The table collects calculated mean nearest-neighbour distance and density for 12 crystals of space group R-3m that contain indium. The method was MACE-MPA-0, and the program MACE. The mean atomic mass is not a result of the calculations. It follows directly from the chemical formula.

```
crystal     mean nearest-neighbour distance (Å)  density (g/cm³)  mean atomic mass (u)
Ga3In2N5                                  2.192             7.69                  50.9
YInN2                                     2.400             6.93                  57.9
LiIn                                      3.038             4.65                  60.9
Sc3InN4                                   2.261             5.35                  38.2
Li3In2                                    2.853             4.37                  50.1
LiInSe2                                   2.792             5.31                  69.9
InHg                                      3.125             9.66                 157.7
Al3InN4                                   2.096             5.47                  31.5
InPd                                      2.805             9.83                 110.6
Sc2Hf2InN5                                2.281             7.76                  63.2
InCo                                      2.688             8.85                  86.9
ScInN2                                    2.284             6.40                  46.9
```

There is a tendency for mean nearest-neighbour distance and mean atomic mass to go together: a larger mean nearest-neighbour distance generally comes with a higher mean atomic mass. The tendency has exceptions. One is Li3In2, which has a larger mean nearest-neighbour distance than Sc2Hf2InN5 (2.853 Å against 2.281 Å) but a mean atomic mass of 50.1 u, lower than the 63.2 u of Sc2Hf2InN5. The mean nearest-neighbour distance ranges from 2.096 Å for Al3InN4 to 3.125 Å for InHg.